# Crystals of space group Pmn2_1 that contain arsenic: formation energy, lattice parameter c, lattice parameter b and band gap

For 6 crystals of space group Pmn2_1 that contain arsenic, the formation energy, lattice parameter c, lattice parameter b and band gap were calculated at the PBEsol level using CP2K 2026.2. The results are collected in the following table.

```json
[
  {"crystal": "Ga2AsP", "formation energy (eV/atom)": -0.3207, "c (Å)": 6.47, "b (Å)": 6.80, "band gap (eV)": 0.7},
  {"crystal": "In2SbAs", "formation energy (eV/atom)": -0.1175, "c (Å)": 6.32, "b (Å)": 9.02, "band gap (eV)": 0.0},
  {"crystal": "AlInAs2", "formation energy (eV/atom)": -0.2952, "c (Å)": 5.91, "b (Å)": 8.39, "band gap (eV)": 0.4},
  {"crystal": "AlSbAs2", "formation energy (eV/atom)": -0.0763, "c (Å)": 5.33, "b (Å)": 10.37, "band gap (eV)": 0.3},
  {"crystal": "Al2AsP", "formation energy (eV/atom)": -0.4717, "c (Å)": 6.49, "b (Å)": 6.85, "band gap (eV)": 1.6},
  {"crystal": "In2AsP", "formation energy (eV/atom)": -0.1633, "c (Å)": 6.97, "b (Å)": 7.36, "band gap (eV)": 0.0}
]
```

The lattice parameter b and the lattice parameter c tend to run in opposite directions: where the lattice parameter b is larger, the lattice parameter c is usually smaller. Compare In2AsP and Ga2AsP: the lattice parameter b is 7.36 Å for In2AsP and 6.80 Å for Ga2AsP, so In2AsP has the larger lattice parameter b. Its lattice parameter c, however, is larger: 6.97 Å against 6.47 Å. The largest lattice parameter c in the table belongs to In2AsP, with 6.97 Å. The smallest belongs to AlSbAs2, with 5.33 Å. The series Al2AsP 6.49 Å, Ga2AsP 6.47 Å, In2AsP 6.97 Å varies only one element down a group of the periodic table. The lattice parameter c does not move consistently in either direction. Calculations with PBEsol usually yield band gaps that are smaller than measured.